Data on change in volume per atom and distance to the site's neighbours for point defects in crystals that contain tin

Values of change in volume per atom and distance to the site's neighbours are given for 15 point defects in crystals that contain tin. All were calculated with rVV10 in the unnamed plane-wave code.

| crystal | crystal structure | defect | change in volume (%) | mean distance to neighbours (Å) |
|---|---|---|---|---|
| Ga2SnI6 | R3 | In-doped, cell of 36 atoms | -0.347 | 3.258 |
| SnSb4Te7 | P-3m1 | Ge-doped, cell of 36 atoms | -1.171 | 3.104 |
| Ge2Sn2Se3S | Pm | 12.5% Tl | -0.301 | 3.098 |
| SnPbTeSe | R3m | Sb-doped, cell of 28 atoms | -0.778 | 3.093 |
| Sn2TeSeS2 | Cm | Br-doped, cell of 24 atoms | 2.194 | 3.014 |
| SnSb4Se7 | P-3m1 | Bi-doped, cell of 48 atoms | 0.787 | 3.006 |
| GeSnI2Br2 | P2/m | Ga-doped, cell of 24 atoms | -1.980 | 3.002 |
| SnSb2Te2Se2 | R3m | 25% Pb | 0.345 | 2.895 |
| Ge2SnPbSe4 | Pm | 25% Cl, +2.25% biaxial strain in the (001) plane | -1.273 | 2.844 |
| TiPt2SnSe8 | P3m1 | Sb-doped, cell of 48 atoms | 0.165 | 2.804 |
| HfPtSn2S8 | P3m1 | Se-doped, cell of 36 atoms | 0.676 | 2.721 |
| TiSnSe4 | P3m1 | Ga-doped, cell of 24 atoms | -2.924 | 2.645 |
| Nb2Sn2SeS7 | P3m1 | Ga-doped, cell of 36 atoms | 1.363 | 2.602 |
| SnS2 | CdI2 type | Cr-doped, cell of 27 atoms | -3.470 | 2.450 |
| HfSnSe2S2 | P3m1 | F-doped, cell of 24 atoms | -1.703 | 2.378 |

No clear relation between distance to the site's neighbours and change in volume per atom is seen in this table. The change in volume per atom is largest for Br-doped Sn2TeSeS2 (2.194 %) and smallest for Cr-doped SnS2 (-3.470 %). Although Br-doped Sn2TeSeS2 and Ga-doped GeSnI2Br2 are close in distance to the site's neighbours, at 3.014 Å and 3.002 Å, they differ clearly in change in volume per atom, at 2.194 % and -1.980 %.